## Point defects in crystals that contain carbon: density of states near the Fermi level and defect formation energy

For 12 point defects in crystals that contain carbon, the density of states near the Fermi level and defect formation energy were calculated with PBEsol, using VASP 6.6.1, and the results are collected in the following table.

| crystal | crystal structure | defect | DOS within 0.4 eV of the Fermi level (states/eV per atom) | defect formation energy (eV) |
|---|---|---|---|---|
| Si2GeC | P1 | C-on-Si antisite (site 4 of 6), cell of 36 atoms | 0.084 | 3.05 |
| Si3GeSnC3 | P3m1 | Cu interstitial, cell of 33 atoms | 0.152 | 1.12 |
| TiC | R-3m | C interstitial, +3% biaxial strain in the (111) plane, cell of 33 atoms | 0.199 | 2.40 |
| Hf2Ta3C5 | C2/m | Ta vacancy (site 2 of 2), cell of 29 atoms | 0.221 | 5.81 |
| ZrHfCN | R3m | N-on-C antisite, cell of 28 atoms | 0.238 | -2.00 |
| Hf4CN3 | Pm-3m | N-on-C antisite, cell of 32 atoms | 0.281 | -1.63 |
| HfTiC2 | R-3m | Hf vacancy, cell of 27 atoms | 0.283 | 9.23 |
| Nb2CO | R-3m | C vacancy, cell of 27 atoms | 0.287 | 0.88 |
| TiNb2AlC2 | P3m1 | Nb vacancy (site 1 of 4), cell of 47 atoms | 0.355 | 4.16 |
| YCI | – | Y-on-I antisite, sheet, cell of 24 atoms | 0.386 | 4.57 |
| TiTaAlC | P-3m1 | Al-on-C antisite (next to 6 Ti), cell of 32 atoms | 0.393 | 5.97 |
| Ta2WMoC4 | Amm2 | W-on-Ta antisite (site 1 of 2), cell of 24 atoms | 0.480 | 0.02 |

Sorting the crystals by defect formation energy gives no recognizable order in the density of states near the Fermi level. Of the crystals listed, the Hf vacancy in HfTiC2 has the highest defect formation energy, 9.23 eV, and the N-on-C antisite in ZrHfCN the lowest, -2.00 eV. Defect energies are given for neutral defects, with atoms exchanged with the pure elements.